For 8 crystals of space group P4/nmm, the minimum optical phonon frequency, density of states near the Fermi level, formation energy and maximum zone-centre phonon frequency without LO shift were calculated with PBEsol, using VASP, and the results are collected in the following table.

```
crystal  min. optical phonon at Γ (cm⁻¹)  DOS within 0.2 eV of the Fermi level (states/eV per atom)  formation energy (eV/atom)  max. phonon at Γ, no LO shift (cm⁻¹)
ZrSiO                                154                                                       0.19                      -1.915                                 514.3
LaAgSb2                               54                                                       0.26                      -0.777                                 160.5
LaMgBN                                98                                                       0.34                      -0.734                                1067.0
BaGa2                                 74                                                       0.29                      -0.467                                 170.7
TiWN                                  64                                                       0.80                      -0.409                                 546.7
NbAlC                                124                                                       0.43                      -0.287                                 606.4
YMnAl                                104                                                       0.89                      -0.164                                 333.3
AlAg                                  73                                                       0.38                      -0.097                                 277.5
```

On the whole, a higher formation energy is accompanied by a higher density of states near the Fermi level, though some exceptions occur. An exception to this is found in AlAg and TiWN. The formation energy of AlAg is higher (-0.097 eV/atom against -0.409 eV/atom), yet its density of states near the Fermi level is lower, at 0.38 states/eV per atom compared with 0.80 states/eV per atom. Of the crystals listed, AlAg has the highest formation energy (-0.097 eV/atom), while ZrSiO has the lowest formation energy (-1.915 eV/atom).